The table below lists the mean nearest-neighbour distance and maximum zone-centre phonon frequency without LO shift of 8 crystals of space group P4/mmm, all calculated with PBE in Quantum ESPRESSO.

```
crystal,mean nearest-neighbour distance (Å),"max. phonon at Γ, no LO shift (cm⁻¹)"
Tl5ICl4,3.2921,158
Na5ICl4,2.9551,237
YPbPS,2.9045,198
NiCu2Ag,2.6295,231
Al2CuRh,2.5952,354
Fe2CoPd,2.5158,256
SrCaZr2O6,2.2432,776
Na5CoSO2,2.2154,729
```

As a broad tendency, the crystals with the larger mean nearest-neighbour distance are those with the lower maximum zone-centre phonon frequency without LO shift, but the tendency admits exceptions. One departure from the rule is found in Na5ICl4, whose mean nearest-neighbour distance of 2.9551 Å is larger than the 2.9045 Å of YPbPS, while its maximum zone-centre phonon frequency without LO shift of 237 cm⁻¹ is higher than the 198 cm⁻¹ of YPbPS. The largest mean nearest-neighbour distance in the table belongs to Tl5ICl4 (3.2921 Å), the smallest to Na5CoSO2 (2.2154 Å).

It should be kept in mind that such calculations say nothing about whether each of these crystals can actually be made. Some of them exist only on paper.